## Computed values: transverse speed of sound and elastic constant C44 of crystals of three elements

In this example, VASP and optB88-vdW were used to calculate the transverse speed of sound and elastic constant C44 for 12 crystals of three elements, and the results are collected in the table below. The column with the mean atomic mass is worked out from the formula and is not an output of the calculations.

<table>
<tr><th>crystal</th><th>structure</th><th>mean atomic mass (u)</th><th>transverse speed of sound (km/s)</th><th>C44 (GPa)</th></tr>
<tr><td>Ba3PbO</td><td>Pm-3m</td><td>127.0</td><td>2.1</td><td>28</td></tr>
<tr><td>Sr3PbO</td><td>Pm-3m</td><td>97.2</td><td>2.5</td><td>39</td></tr>
<tr><td>CuPd2Sn</td><td>P4/mmm</td><td>98.8</td><td>2.0</td><td>51</td></tr>
<tr><td>Ca3PbO</td><td>Pm-3m</td><td>68.7</td><td>3.1</td><td>52</td></tr>
<tr><td>TiTaW2</td><td>Heusler</td><td>149.1</td><td>2.0</td><td>60</td></tr>
<tr><td>TaNiSi</td><td>half-Heusler</td><td>89.2</td><td>2.6</td><td>70</td></tr>
<tr><td>ZrPtSi</td><td>half-Heusler</td><td>104.8</td><td>2.6</td><td>71</td></tr>
<tr><td>NbNiSi</td><td>half-Heusler</td><td>59.9</td><td>3.2</td><td>71</td></tr>
<tr><td>HfPtSi</td><td>half-Heusler</td><td>133.9</td><td>2.3</td><td>78</td></tr>
<tr><td>CaTiO3</td><td>cubic perovskite</td><td>27.2</td><td>5.3</td><td>98</td></tr>
<tr><td>SrTiO3</td><td>cubic perovskite</td><td>36.7</td><td>4.8</td><td>114</td></tr>
<tr><td>B4PN3</td><td>P-43m</td><td>14.5</td><td>9.0</td><td>295</td></tr>
</table>

One trend stands out: when the elastic constant C44 is higher, the transverse speed of sound is in most cases higher too. Looking closely, HfPtSi and Ca3PbO do not fit the pattern. The elastic constant C44 is 78 GPa for HfPtSi and 52 GPa for Ca3PbO, while the transverse speed of sound is 2.3 km/s for HfPtSi and 3.1 km/s for Ca3PbO, so the transverse speed of sound of HfPtSi is lower.